Table of calculated net spin moment per atom and density of states near the Fermi level: single layers

This table gives calculated values, not measured ones: the net spin moment per atom and density of states near the Fermi level of 13 single layers, obtained with WC in SIESTA.

| crystal | net moment per atom (μB) | DOS within 0.2 eV of the Fermi level (states/eV per atom) |
|---|---|---|
| CrFeO4 | 0.706 | 1.062 |
| FeI2 | 1.333 | 1.032 |
| FeBr2 | 1.333 | 0.867 |
| FeClO | 1.440 | 0.858 |
| VS2 | 0.249 | 0.744 |
| FeCl2 | 1.333 | 0.739 |
| V2SnS6 | 0.216 | 0.710 |
| ZrTaMoTe6 | 0.022 | 0.609 |
| ZrTaMoS6 | 0.059 | 0.572 |
| ZrTaMoSe6 | 0.094 | 0.520 |
| VSe2 | 0.264 | 0.449 |
| CoNiO4 | 0.160 | 0.446 |
| HfVSe2S2 | 0.180 | 0.434 |

The table shows a tendency for the net spin moment per atom to increase along with the density of states near the Fermi level. The tendency does not hold between ZrTaMoTe6 and HfVSe2S2: the density of states near the Fermi level is 0.609 states/eV per atom for ZrTaMoTe6 and 0.434 states/eV per atom for HfVSe2S2, but the net spin moment per atom is 0.022 μB for ZrTaMoTe6 and 0.180 μB for HfVSe2S2, so ZrTaMoTe6 has the smaller net spin moment per atom.